Each of the 8 crystals of space group P4mm that contain oxygen in this table has its band gap and lattice parameter a from an rSCAN calculation run in VASP.

| crystal | band gap (eV) | a (Å) |
|---|---|---|
| RuSbO3 | 0.000 | 4.0575 |
| TiSbO3 | 0.000 | 3.7577 |
| NbSnPb2O6 | 0.000 | 5.8128 |
| FeSbO3 | 1.029 | 3.6462 |
| NaNbO3 | 2.057 | 3.9461 |
| Ba2SrTi3O9 | 2.178 | 3.9555 |
| ZrTiPb2O6 | 2.711 | 5.6293 |
| Sr2ZrTiO6 | 2.954 | 5.6597 |

Across the table, lattice parameters a run from 3.6462 Å for FeSbO3 to 5.8128 Å for NbSnPb2O6. There is no obvious trend linking lattice parameter a to band gap among these crystals.